# Calculated band gap on the k-point mesh and maximum atomic spin moment of crystals of space group P-31c

Below are calculated values for 9 crystals of space group P-31c. The table gives the band gap on the k-point mesh and maximum atomic spin moment, computed with r2SCAN in VASP. Before these calculations, the structures had been relaxed with PBE+U. Gaps under 0.1 eV are given as zero. The calculations do not give the mean atomic mass. It is derived from the formula of each crystal.

| crystal | gap on the k-point mesh (eV) | max. spin moment of an atom (μB) | mean atomic mass (u) |
|---|---|---|---|
| CaTlFeF6 | 2.32 | 4.3 | 46 |
| LiFeHgF6 | 2.58 | 4.3 | 42 |
| CrAgPdF6 | 0.78 | 2.9 | 42 |
| SrCrCuF6 | 0.56 | 2.9 | 35 |
| CdCoCuF6 | 0.00 | 2.8 | 39 |
| VCdAuF6 | 0.00 | 1.9 | 53 |
| BaVAgF6 | 1.12 | 1.9 | 46 |
| MgNiCuF6 | 0.00 | 1.8 | 29 |
| SrNiCuF6 | 0.00 | 1.8 | 36 |

Crystals with a larger band gap on the k-point mesh mostly have a larger maximum atomic spin moment as well. An exception to the trend: BaVAgF6 has a larger band gap on the k-point mesh than SrCrCuF6 (1.12 eV against 0.56 eV), but a smaller maximum atomic spin moment (1.9 μB against 2.9 μB).